Crystals of space group P-4m2: shear modulus, longitudinal speed of sound, band gap and transverse speed of sound

Below are 9 crystals of space group P-4m2. For each, shear modulus, longitudinal speed of sound, band gap and transverse speed of sound were computed with r2SCAN in the unnamed plane-wave code.

```
crystal	shear modulus (GPa)	longitudinal speed of sound (km/s)	band gap (eV)	transverse speed of sound (km/s)
Nb5VNi2	84.2	6.038	0.0	3.2
Th2AsPTe2	37.6	3.906	0.0	2.1
TaNbC2	84.0	6.190	0.0	3.1
Ge3C	77.5	6.078	0.0	3.7
Ti2NiPtGe2	78.6	5.617	0.4	3.0
SiGe3	59.6	5.832	0.6	3.6
AlGa3Sb4	34.2	4.390	0.7	2.6
Al3CuP2S2	43.4	7.133	1.5	3.9
MgCdS2	18.9	4.950	2.6	2.3
```

Sort the rows by band gap, and the shear modulus mostly falls. One exception is Ti2NiPtGe2. Its band gap is larger than that of Th2AsPTe2, 0.4 eV against 0.0 eV. Yet its shear modulus is higher, 78.6 GPa against 37.6 GPa.